Below are effective hole mass, mean nearest-neighbour distance, formation energy and density of 19 crystals that contain yttrium, calculated with r2SCAN using VASP.

```
crystal             hole mass (mₑ)  mean nearest-neighbour distance (Å)  formation energy (eV/atom)  density (g/cm³)
Y2H2C (I-4m2)                  0.5                               2.2073                      −0.343            2.940
Y2Mg3Sb4 (P-43m)               0.4                               2.9320                      −0.675            3.850
Y2Al3B3N8 (Pm)                 1.5                               1.7428                      −1.085            4.082
YSc2In2N5 (R3m)                0.4                               2.3092                      −1.244            6.318
YAl2GaN4 (P3m1)                0.9                               1.9454                      −1.272            4.494
YScBN3 (C2/m)                  1.2                               1.7999                      −1.438            4.714
Y2ScInN4 (P2/m)                0.5                               2.3457                      −1.517            6.114
YScAlN3 (Pm)                   0.7                               2.1424                      −1.697            4.827
YScN2 (C2/m)                   0.4                               2.3017                      −2.062            5.130
Li2YScS4 (C2/m)                0.8                               2.6114                      −2.087            2.997
Ba2YScSe5 (Cmc2_1)             0.5                               2.8335                      −2.233            4.989
YTaNbAlO8 (P2)                 1.9                               1.9294                      −3.296            6.239
KYTi2O6 (P4/mmm)               1.4                               2.0812                      −3.323            4.589
LuYTa2O8 (P2)                  2.0                               1.9753                      −3.578            8.597
LaYAl2O6 (P4/mmm)              1.5                               2.0095                      −3.632            6.028
Y12SiO20 (I23)                 1.7                               2.1057                      −3.646            5.689
LaY2TaO7 (Cmcm)                2.0                               2.0998                      −3.766            6.721
LaYO3 (C2/m)                   2.0                               2.3012                      −3.794            6.087
LaYSc2O6 (P-3m1)               1.6                               2.1184                      −3.818            4.793
```

- For the 8 entries that contain oxygen, the effective hole mass averages 1.8 mₑ. The remaining ones average 0.7 mₑ.
- Crystals with a higher formation energy mostly have a smaller effective hole mass.
- One exception is Y2Al3B3N8. Its formation energy is higher than that of Ba2YScSe5 (−1.085 eV/atom vs −2.233 eV/atom), but its effective hole mass is larger (1.5 mₑ vs 0.5 mₑ).
- YAl2GaN4 is likewise an exception. Compared with YScN2, it has the higher formation energy (−1.272 eV/atom against −2.062 eV/atom), while its effective hole mass (0.9 mₑ) is larger than that of YScN2 (0.4 mₑ).